### Computed gap between filled and empty levels and maximum atomic spin moment across point defects in crystals that contain oxygen

All 13 point defects in crystals that contain oxygen in the table were run with PBE in the unnamed plane-wave code, and the columns give gap between filled and empty levels and maximum atomic spin moment.

```json
[
  {"crystal": "MnAl2O4", "crystal structure": "spinel", "defect": "Fe-doped, cell of 56 atoms", "gap between filled and empty levels (eV)": 0.00, "max. spin moment of an atom (μB)": 3.87},
  {"crystal": "ZnCr2O4", "crystal structure": "I4_1/amd", "defect": "Zn vacancy, cell of 27 atoms", "gap between filled and empty levels (eV)": 0.00, "max. spin moment of an atom (μB)": 2.22},
  {"crystal": "SnO2", "crystal structure": "Pbcn", "defect": "In-doped, cell of 24 atoms", "gap between filled and empty levels (eV)": 0.00, "max. spin moment of an atom (μB)": 0.11},
  {"crystal": "Al2O3", "crystal structure": "R-3c", "defect": "Al vacancy, cell of 39 atoms", "gap between filled and empty levels (eV)": 0.00, "max. spin moment of an atom (μB)": 0.37},
  {"crystal": "MnCO3", "crystal structure": "R-3c", "defect": "F interstitial, cell of 41 atoms", "gap between filled and empty levels (eV)": 0.22, "max. spin moment of an atom (μB)": 4.19},
  {"crystal": "MgCoO2", "crystal structure": "Pmn2_1", "defect": "Co-on-Mg antisite, cell of 32 atoms", "gap between filled and empty levels (eV)": 0.31, "max. spin moment of an atom (μB)": 2.37},
  {"crystal": "Mg2Zn3O5", "crystal structure": "R-3m", "defect": "16.7% Cu", "gap between filled and empty levels (eV)": 0.32, "max. spin moment of an atom (μB)": 0.57},
  {"crystal": "ScPO4", "crystal structure": "I-4", "defect": "Pb-doped, cell of 24 atoms", "gap between filled and empty levels (eV)": 0.36, "max. spin moment of an atom (μB)": 0.12},
  {"crystal": "SrWO4", "crystal structure": "I4_1/a", "defect": "N-doped, cell of 24 atoms", "gap between filled and empty levels (eV)": 0.51, "max. spin moment of an atom (μB)": 0.50},
  {"crystal": "Li2PdO2", "crystal structure": "Immm", "defect": "N-doped, cell of 45 atoms", "gap between filled and empty levels (eV)": 0.55, "max. spin moment of an atom (μB)": 0.37},
  {"crystal": "HfTiPb2O6", "crystal structure": "I4mm", "defect": "Cu-doped, cell of 40 atoms", "gap between filled and empty levels (eV)": 0.81, "max. spin moment of an atom (μB)": 0.55},
  {"crystal": "KCrO2", "crystal structure": "C2/m", "defect": "H interstitial, cell of 33 atoms", "gap between filled and empty levels (eV)": 0.86, "max. spin moment of an atom (μB)": 2.54},
  {"crystal": "TaNbO5", "crystal structure": "P2_1/m", "defect": "N-doped, cell of 28 atoms", "gap between filled and empty levels (eV)": 0.99, "max. spin moment of an atom (μB)": 0.52}
]
```

For In-doped SnO2 the maximum atomic spin moment is 0.11 μB, the smallest in the set, whereas the F interstitial in MnCO3 reaches 4.19 μB, the largest. Gap between filled and empty levels and maximum atomic spin moment show no clear relation here.